Using SevenNet-l3i5 in SevenNet 0.13.0, the volume per atom, density and formation energy were calculated for 8 crystals that contain tin, and these values make up the table below. The column for mean atomic mass follows from the formula alone and is therefore not a calculated result.

```
crystal	volume per atom (Å³)	density (g/cm³)	mean atomic mass (u)	formation energy (eV/atom)
Ba3Ti2SnO9 (Cmmm)	13.6	6.25	51	-2.78
Hf2Si4GeSnO16 (P-4m2)	10.7	5.92	38	-2.55
TiSnO4 (I4_1/a)	11.1	5.75	38	-2.20
In4Si2GeSnO14 (Cm)	13.3	5.27	42	-1.89
SnSe2O6 (P2_1/c)	16.0	4.30	41	-1.04
Ge3Sn5 (Cm)	30.9	5.46	101	0.03
Si2Ge3Sn3 (Cm)	26.7	4.90	79	0.07
Si5Sn3 (P-43m)	26.0	3.97	62	0.17
```

The volume per atom and the mean atomic mass appear to be linked, since a larger volume per atom generally comes with a higher mean atomic mass in this set. Not all crystals fit this pattern, as the case of SnSe2O6 and Ba3Ti2SnO9 shows: the volume per atom of SnSe2O6 is larger (16.0 Å³ against 13.6 Å³), while its mean atomic mass is lower (41 u against 51 u). Taking only the 5 crystals that contain oxygen, the mean volume per atom is 12.9 Å³, while for the remaining crystals it is 27.9 Å³.